**Results for crystals that contain sulfur: minimum direct gaps**

Listed below are the minimum direct gaps of 15 crystals that contain sulfur, as calculated with PBE0 in PySCF 2.15.1. The structures used here come from an earlier relaxation with PBE. The column with the mean atomic mass needs no calculation, since the formula alone determines it.

| crystal | structure | mean atomic mass (u) | minimum direct gap (eV) |
|---|---|---|---|
| InS | Pnnm | 73.4 | 3.147 |
| CdS | wurtzite | 72.2 | 2.616 |
| Zn2SeS | P3m1 | 60.4 | 2.982 |
| SrS | rock salt | 59.8 | 5.239 |
| Pb2SeS | R-3m | 131.4 | 1.350 |
| Si2TeS3 | C2 | 46.7 | 3.699 |
| Cd2Hg2SeS3 | P3m1 | 100.1 | 1.287 |
| CuAu2TeS3I | Cm | 101.0 | 1.911 |
| ZnS | wurtzite | 48.7 | 3.784 |
| CaS | rock salt | 36.1 | 5.609 |
| NbInS4 | Cmmm | 56.0 | 0.442 |
| CdS | rock salt | 72.2 | 3.157 |
| ZnCd2SeS2 | P3m1 | 72.2 | 2.114 |
| ZnCdSeS | P3m1 | 72.2 | 2.046 |
| Cd2HgSeS2 | P3m1 | 94.8 | 1.474 |

In most cases, the crystal with the higher mean atomic mass has the smaller minimum direct gap. This does not hold for InS and NbInS4. The mean atomic mass of InS is higher (73.4 u against 56.0 u), but its minimum direct gap of 3.147 eV is larger than the 0.442 eV of NbInS4. Splitting the table helps here: the 6 crystals that contain selenium have an average minimum direct gap of 1.875 eV, the other crystals one of 3.289 eV.